## Computed net spin moment per atom and density of crystals that contain copper

The net spin moment per atom and density shown here for 9 crystals that contain copper were obtained by calculation, with PBE as the method and VASP as the program.

\begin{tabular}{lrrr}
\hline
crystal & structure & net moment per atom (μB) & density (g/cm³) \\
\hline
Co3Cu & Cu3Au type & 1.29 & 8.921 \\
Co2CuRu & Cm & 0.87 & 9.765 \\
ScMn2CuS4 & P4/mmm & 0.33 & 4.465 \\
MgCuO2 & Pmn2\_1 & 0.22 & 4.143 \\
MgCu5O6 & Cm & 0.15 & 5.148 \\
CuSO4 & Pmn2\_1 & 0.15 & 3.354 \\
FeCuPt2O4 & C2/m & 0.14 & 10.665 \\
ZnIn4CuO8 & F-43m & 0.07 & 6.410 \\
Ti6CoCu & P-6m2 & 0.03 & 5.521 \\
\hline
\end{tabular}

Of all the crystals listed, FeCuPt2O4 has the highest density (10.665 g/cm³) and CuSO4 the lowest (3.354 g/cm³). We see no systematic link between the net spin moment per atom and the density among these crystals. The 3 crystals that contain cobalt have a mean density of 8.069 g/cm³, the others one of 5.697 g/cm³.